## Calculated minimum direct gaps for crystals of three elements

The minimum direct gaps given here for 21 crystals of three elements were obtained by calculation, using LDA as implemented in SIESTA 5.4.2. The mean atomic mass needs no calculation. It is given by the formula of each crystal.

| crystal | structure | minimum direct gap (eV) | mean atomic mass (u) |
|---|---|---|---|
| TlBiTe2 | R-3m | 0.2 | 167 |
| InTlI2 | P4/mmm | 1.2 | 143 |
| CdPbSe2 | P6_3mc | 1.2 | 119 |
| Mo2Te3Se | Imm2 | 0.9 | 109 |
| Hf5SiN8 | F-43m | 1.0 | 74 |
| AlInAs2 | P-4m2 | 0.7 | 73 |
| MnReS4 | P-1 | 0.7 | 62 |
| Cd2SnO4 | Pbam | 0.5 | 58 |
| AgTcO4 | I4_1/a | 1.2 | 45 |
| TiSn3O8 | I-42m | 1.9 | 44 |
| MgSnO2 | Imma | 1.7 | 44 |
| BaSO3 | P2_1/m | 4.1 | 43 |
| K2PdO2 | Immm | 1.4 | 43 |
| ZrGeO3 | cubic perovskite | 1.8 | 42 |
| Ca2SnO4 | Pbam | 2.8 | 38 |
| Mg2SnO4 | Imma | 2.6 | 33 |
| TiGe3O8 | Immm | 1.5 | 33 |
| NaNbO3 | R3m | 3.0 | 33 |
| CaClF | P4/nmm | 5.5 | 32 |
| ScPO4 | I4_1/amd | 5.0 | 23 |
| MgSiO3 | Pnma | 6.2 | 20 |

Crystals with a higher mean atomic mass mostly have a smaller minimum direct gap, though not in every case. Compare InTlI2 with Cd2SnO4. Although InTlI2 has the higher mean atomic mass (143 u, against 58 u for Cd2SnO4), its minimum direct gap of 1.2 eV is larger than the 0.5 eV of Cd2SnO4. Averaged over the 3 crystals that contain magnesium, the minimum direct gap is 3.5 eV. For the remaining crystals the mean is 1.9 eV. MgSiO3 has the largest minimum direct gap in this set, 6.2 eV, while TlBiTe2 has the smallest, 0.2 eV.